### Electron affinity, band gap and ionisation energy of films that contain oxygen

Below you find the electron affinity, band gap and ionisation energy of 11 films that contain oxygen. None of these values were measured. They were calculated with HSE06@PBE in GPAW 26.7.0. All structures had been relaxed in advance. That relaxation used PBE, a different method.

| crystal | crystal structure | film | electron affinity (eV) | band gap (eV) | ionisation energy (eV) |
|---|---|---|---|---|---|
| SiGeO4(010) | P2_1/c | 6.6 Å | 5.22 | 4.6 | 9.9 |
| GaPO4(100) | I-4 | 10.0 Å | 4.82 | 5.0 | 9.8 |
| MgZnCdO3(11-20) | P3m1 | 10.1 Å | 4.32 | 2.5 | 6.8 |
| Ga2O3(0001) | R-3c | 6.8 Å | 3.89 | 4.5 | 8.4 |
| MgZnO2(10-10) | R-3m | 3.5 Å | 3.83 | 2.9 | 6.8 |
| ZnBe3O4(010) | Amm2 | 17.0 Å | 3.73 | 4.2 | 7.9 |
| Ta2O5(100) | Cmmm | 9.7 Å | 3.23 | 4.1 | 7.3 |
| MgO(110) | zinc blende | 6.5 Å | 2.51 | 4.4 | 6.9 |
| KCaCO3F(11-20) | P-6m2 | 5.2 Å | 1.46 | 5.5 | 7.0 |
| Na2HgO2(100) | I4/mmm | 3.5 Å | 1.30 | 3.2 | 4.5 |
| YNbO4(110) | C2/c | 14.4 Å | 1.18 | 5.5 | 6.7 |

Let us start with the electron affinity. SiGeO4(010) has the largest electron affinity in the table, at 5.22 eV. YNbO4(110) has the smallest, at 1.18 eV. The ionisation energy and the electron affinity tend to move together. Where the ionisation energy is higher, the electron affinity is usually larger too. A few crystals may not follow this. Be careful with this trend. For Ta2O5(100), the ionisation energy is 7.3 eV and the electron affinity is 3.23 eV. For MgZnCdO3(11-20), the ionisation energy is 6.8 eV and the electron affinity is 4.32 eV. Here the higher ionisation energy comes with an electron affinity that is smaller. Compare MgZnCdO3(11-20) and MgO(110). Their ionisation energy is almost the same, 6.8 eV and 6.9 eV. Their electron affinity is clearly different, 4.32 eV and 2.51 eV.